### Table of calculated longitudinal speed of sound, elastic constant C11, shear modulus and mean nearest-neighbour distance: crystals with the zinc-blende structure

The table collects the calculated longitudinal speed of sound, elastic constant C11, shear modulus and mean nearest-neighbour distance of 10 crystals with the zinc-blende structure, obtained with PET-OMat-S as implemented in UPET 0.3.1.

```
crystal,longitudinal speed of sound (km/s),C11 (GPa),shear modulus (GPa),mean nearest-neighbour distance (Å)
NiSe,3.9,90.4,6.3,2.30
CuI,3.2,48.8,12.0,2.62
HgSe,2.8,50.0,14.6,2.72
NiN,6.2,220.1,18.3,1.87
MgS,6.3,70.3,19.6,2.47
InP,4.7,84.8,30.8,2.58
ZnS,5.3,97.0,33.5,2.36
BeTe,4.7,94.1,39.4,2.45
ZrC,6.0,170.2,41.3,2.21
BAs,7.5,257.3,119.2,2.09
```

The largest mean nearest-neighbour distance in the table is found for HgSe (2.72 Å), and the smallest mean nearest-neighbour distance for NiN (1.87 Å). An inverse relation between mean nearest-neighbour distance and elastic constant C11 is seen: the crystals with a larger mean nearest-neighbour distance mostly show a lower elastic constant C11. An exception to this tendency is provided by HgSe and CuI: HgSe has the larger mean nearest-neighbour distance of the two (2.72 Å against 2.62 Å), yet its elastic constant C11 (50.0 GPa) is higher than that of CuI (48.8 GPa).